# Minimum direct gaps in crystals of two elements

I ran PBEsol+D3 calculations in GPAW on 15 crystals of two elements to get their minimum direct gaps. The table gives the results. Before these calculations I relaxed the structures with PBE. The column with mean atomic mass is taken from the formula, not from any calculation.

```
crystal,minimum direct gap (eV),mean atomic mass (u)
Li2O (antifluorite),5.1,9.96
SiO2 (C2/c),5.6,20.03
SiO2 (P4_12_12),5.5,20.03
SiO2 (rutile),5.0,20.03
SiO2 (P6_222),5.7,20.03
SiO2 (C222_1),6.2,20.03
Al2O3 (R-3c),5.8,20.39
NaS (P-62m),1.6,27.52
MgS (P6_3mc),3.2,28.18
GeO2 (Pa-3),0.7,34.88
LiI (wurtzite),4.2,66.92
BaS2 (Cmmm),1.5,67.15
CuI (wurtzite),0.7,95.22
AgI (wurtzite),1.2,117.39
AgI (zinc blende),1.2,117.39
```

I get a mean minimum direct gap of 5.6 eV for the 5 crystals that contain silicon and 2.5 eV for the remaining ones. Where the minimum direct gap is larger, the mean atomic mass tends to be lower, with some exceptions. An exception I find is Al2O3, whose minimum direct gap (5.8 eV) is larger than that of Li2O (5.1 eV) while its mean atomic mass (20.39 u) is higher than that of Li2O (9.96 u).